A table of crystals of space group C2/m with their volume per atom and effective hole mass

Let us work through a set of 11 crystals of space group C2/m. Their volume per atom and effective hole mass were calculated with VASP 6.6.1 at the PBE level and are listed below.

```
crystal     volume per atom (Å³)  hole mass (mₑ)
Cs4LiAgBi2                46.265           1.459
CsRbLi4I6                 37.316           0.766
NaScSn2O6                 14.832           2.610
Y6ScInN8                  14.128           0.505
LaY5Nb2O14                13.563           1.962
ZrHfSn2O8                 12.789           1.775
MgGeC2N4                  12.415           0.388
Sc2AlGaN4                 10.325           0.571
YAl5N6                     9.623           0.506
SiGe3O8                    9.300           1.353
ZrSi3O8                    9.186           1.640
```

The effective hole mass ranges from 0.388 mₑ for MgGeC2N4 up to 2.610 mₑ for NaScSn2O6. If we sort the crystals by effective hole mass, the volume per atom values come out in no recognisable order. The mean effective hole mass is 1.868 mₑ for the 5 crystals that contain oxygen and 0.699 mₑ for those that do not. Keep in mind that some of these crystals exist only on paper, and calculations of this kind cannot tell us whether all of them can be made.